## Crystals of four elements: minimum direct gap and effective electron mass

For 10 crystals of four elements, the minimum direct gap and effective electron mass were calculated with RPBE, using GPAW 26.7.0, and the results are collected in the following table. Before the present calculations, all structures were relaxed with r2SCAN.

\begin{tabular}{lrrr}
\hline
crystal & structure & minimum direct gap (eV) & electron mass (mₑ) \\
\hline
Hf2TiSiO8 & I-4m2 & 3.79 & 1.70 \\
NbCu3Se3S & R3m & 1.88 & 1.10 \\
BaHf2SnO6 & Pmm2 & 3.30 & 0.90 \\
ZrHf2SiO8 & I-4m2 & 4.38 & 0.64 \\
Hf2SiGeO8 & I-4m2 & 5.12 & 0.60 \\
SrCaTi2O6 & P4/mmm & 2.21 & 0.58 \\
Na6AsPO8 & P23 & 3.81 & 0.49 \\
Sr2MgTeO6 & Fm-3m & 2.78 & 0.39 \\
Ba2MgTeO6 & Fm-3m & 2.27 & 0.36 \\
MgGe2TeO6 & Fm-3m & 2.16 & 0.33 \\
\hline
\end{tabular}

Hf2TiSiO8 shows the largest effective electron mass in the table (1.70 mₑ), while the smallest belongs to MgGe2TeO6 (0.33 mₑ). The minimum direct gap does not follow the effective electron mass in any evident way here. The 3 crystals that contain magnesium have a mean effective electron mass of 0.36 mₑ, while the others have one of 0.86 mₑ.

It should be kept in mind that such calculations do not establish whether every one of these crystals can be made. Some are known only on paper.